For 9 films that contain iron, the table gives the net spin moment per atom, density of states near the Fermi level and surface energy as calculated with PBE. The calculations were run in VASP.

```
crystal        crystal structure    film  net moment per atom (μB)  DOS within 0.2 eV of the Fermi level (states/eV per atom)  surface energy (J/m²)
Fe3Ge(111)            Cu3Au type   4.2 Å                     1.743                                                      1.093                  1.548
FeCoB(110)                  Fmmm   7.2 Å                     1.066                                                      0.763                  2.536
FeNi3B2(110)                Fmm2   7.3 Å                     0.459                                                      0.848                  2.297
Fe2Si(10-10)               P-3m1  10.2 Å                     1.024                                                      0.707                  2.222
Fe3CoB2(110)                Fmm2   5.4 Å                     1.271                                                      0.804                  2.639
Fe2NiPt3(001)               P2/m   6.6 Å                     1.359                                                      1.131                  1.790
Fe3Ni(111)            Cu3Au type   6.2 Å                     2.178                                                      1.300                  2.118
FeSb2(001)                  Pnnm   5.0 Å                     0.550                                                      0.745                  0.823
Fe2CoAu(110)                Pmmm   8.7 Å                     1.834                                                      0.973                  1.503
```

As a general tendency, the net spin moment per atom and the density of states near the Fermi level rise together: crystals whose net spin moment per atom is larger usually have a higher density of states near the Fermi level. This does not hold for FeCoB(110) and FeNi3B2(110). Although FeCoB(110) has the larger net spin moment per atom of the two (1.066 μB against 0.459 μB), its density of states near the Fermi level is lower, at 0.763 states/eV per atom against 0.848 states/eV per atom. The highest density of states near the Fermi level in the table belongs to Fe3Ni(111) (1.300 states/eV per atom), and the lowest to Fe2Si(10-10) (0.707 states/eV per atom).